# Lattice parameter a and density calculated for crystals of space group Cmcm that contain boron

The table summarizes the lattice parameter a and density computed for 7 crystals of space group Cmcm that contain boron, using the SevenNet-0 method as implemented in SevenNet.

```
crystal  a (Å)  density (g/cm³)
NiB       2.96            7.171
Cr2WB3    3.01            9.668
VB        3.04            5.633
TiCrB3    3.13            5.079
NbB       3.31            7.444
TiMoB3    3.32            6.188
TiWB3     3.34            9.213
```

Among the crystals listed, TiWB3 exhibits the largest lattice parameter a, at 3.34 Å, while NiB exhibits the smallest, at 2.96 Å. The densities are not ordered in any evident manner by the lattice parameters a.

When the crystals are divided according to whether they contain titanium, mean lattice parameters a of 3.26 Å (for the 3 that do) and 3.08 Å (for the others) are obtained. The lattice parameter a increases monotonically in the series TiCrB3 3.13 Å, TiMoB3 3.32 Å, TiWB3 3.34 Å, which differs only in one element taken from successive periods of the same group.